### Table of formation energies for crystals that contain aluminium

With VASP, the formation energies were computed at the RPA@r2SCAN level for 18 crystals that contain aluminium, which are collected in the following table. Relaxed structures from r2SCAN served as input for the calculations reported here. The mean atomic mass listed in the table follows from the formula of each crystal rather than from the computed results.

```
crystal	structure	formation energy (eV/atom)	mean atomic mass (u)
Sr2TaAlO6	Fm-3m	-3.39	48
Al2RhIr	Heusler	-1.06	87
AlP	wurtzite	-0.81	29
Al3NiIrRu	P4mm	-0.79	72
TaAlRu2	Heusler	-0.77	103
AlP	P4_2/mnm	-0.73	29
AlCdSbS	R3m	-0.63	73
AlNi	CsCl type	-0.59	43
TaAl2N3O	Immm	-0.55	42
AlPd4	I4/m	-0.53	91
AlInAsP	R3m	-0.51	62
Al2AsP	P-6m2	-0.41	40
AlNi	R-3m	-0.37	43
SrAl2C2	P-3m1	-0.29	33
AlNi4	I4/m	-0.26	52
AlCo2Ge2	P-3m1	-0.21	58
AlNi4Ge3	Im-3m	-0.13	60
Al3W	I4/mmm	-0.11	66
```

Of all entries, Al3W has the highest formation energy, at -0.11 eV/atom, and Sr2TaAlO6 the lowest, at -3.39 eV/atom. The mean atomic mass and the formation energy appear to be unrelated for the crystals listed here. A mean formation energy of -1.57 eV/atom is obtained for the 3 crystals that contain tantalum, compared with -0.50 eV/atom for the others.